# Calculated maximum atomic spin moment and degree of spin polarisation near the Fermi level for crystals of three elements

The maximum atomic spin moment and degree of spin polarisation near the Fermi level shown here were calculated for 11 crystals of three elements with SIESTA 5.4.2 at the PBEsol level. The calculations start from structures that had already been relaxed with PBE.

| crystal | structure | max. spin moment of an atom (μB) | degree of spin polarisation (%) |
|---|---|---|---|
| Mn6GaBi | P-6m2 | 1.994 | 1.7 |
| MnFeCo2 | Immm | 2.650 | 3.4 |
| TiCr2Ge6 | C222 | 1.233 | 4.4 |
| Mn5Pt2Re | P4/mmm | 3.004 | 5.6 |
| Ta2CoMo | Heusler | 0.919 | 43.5 |
| Fe4Ni3Pt | C2/m | 2.792 | 48.8 |
| LaFeO3 | cubic perovskite | 2.829 | 51.3 |
| CoNiPt2 | Pmmm | 1.960 | 58.1 |
| Cr4MoN5 | R-3m | 2.595 | 61.5 |
| CoNi2Pd | R3m | 1.806 | 73.5 |
| RbMnTe2 | I-4m2 | 3.986 | 100.0 |

The maximum atomic spin moment ranges from 0.919 μB for Ta2CoMo to 3.986 μB for RbMnTe2. Across these crystals, the degree of spin polarisation near the Fermi level varies without a clear dependence on the maximum atomic spin moment. Splitting the table by whether the crystals contain manganese gives a mean maximum atomic spin moment of 2.909 μB for those 4 and 2.019 μB for the others.